The unnamed code was used to calculate gap between filled and empty levels and defect formation energy at the PBE+D3(BJ) level for 11 point defects in crystals that contain selenium, and the table reports the values obtained.

```json
[
  {"crystal": "BiSb3Te5Se", "crystal structure": "R3m", "defect": "Sb interstitial, cell of 31 atoms", "gap between filled and empty levels (eV)": 0.000, "defect formation energy (eV)": 2.3},
  {"crystal": "Ga4TeSe3", "crystal structure": "P3m1", "defect": "Se vacancy (site 3 of 3), cell of 31 atoms", "gap between filled and empty levels (eV)": 0.226, "defect formation energy (eV)": 3.1},
  {"crystal": "HfSn2SeS5", "crystal structure": "P3m1", "defect": "S-on-Se antisite, cell of 36 atoms", "gap between filled and empty levels (eV)": 0.811, "defect formation energy (eV)": -0.4},
  {"crystal": "Mo4SeS7", "crystal structure": "P3m1", "defect": "Se-on-Mo antisite (site 2 of 4), cell of 48 atoms", "gap between filled and empty levels (eV)": 0.000, "defect formation energy (eV)": 6.1},
  {"crystal": "WSe2", "crystal structure": "P6_3/mmc", "defect": "Se interstitial, −1.2% biaxial strain in the (0001) plane, cell of 25 atoms", "gap between filled and empty levels (eV)": 0.000, "defect formation energy (eV)": 5.3},
  {"crystal": "GaIn3TeSe3", "crystal structure": "P3m1", "defect": "In-on-Ga antisite, cell of 32 atoms", "gap between filled and empty levels (eV)": 0.353, "defect formation energy (eV)": 0.2},
  {"crystal": "TiSn2Se3S3", "crystal structure": "P3m1", "defect": "S-on-Sn antisite (site 1 of 2), cell of 36 atoms", "gap between filled and empty levels (eV)": 0.240, "defect formation energy (eV)": 2.1},
  {"crystal": "Zr3Se4S2", "crystal structure": "P-3m1", "defect": "Se-on-S antisite, cell of 36 atoms", "gap between filled and empty levels (eV)": 0.117, "defect formation energy (eV)": 0.5},
  {"crystal": "Mo4TeSe7", "crystal structure": "P3m1", "defect": "Mo vacancy (site 1 of 4), cell of 47 atoms", "gap between filled and empty levels (eV)": 0.000, "defect formation energy (eV)": 3.7},
  {"crystal": "WMo3SeS7", "crystal structure": "P3m1", "defect": "S-on-W antisite, cell of 48 atoms", "gap between filled and empty levels (eV)": 0.195, "defect formation energy (eV)": 5.6},
  {"crystal": "Sn2SeS3", "crystal structure": "P-3m1", "defect": "Se-on-Sn antisite (next to 4 S and 2 Se), cell of 36 atoms", "gap between filled and empty levels (eV)": 1.032, "defect formation energy (eV)": 1.9}
]
```

The highest defect formation energy in the table belongs to the Se-on-Mo antisite in Mo4SeS7 (6.1 eV), the lowest to the S-on-Se antisite in HfSn2SeS5 (−0.4 eV). Defect formation energy and gap between filled and empty levels tend to move in opposite directions in this table. Compare the S-on-W antisite in WMo3SeS7 (defect formation energy 5.6 eV, gap between filled and empty levels 0.195 eV) with the Sb interstitial in BiSb3Te5Se (defect formation energy 2.3 eV, gap between filled and empty levels 0.000 eV). Here the crystal with the higher defect formation energy has the larger gap between filled and empty levels. Of the crystals in the table, 3 contain molybdenum. Their mean defect formation energy is 5.1 eV, compared with 1.9 eV for the others.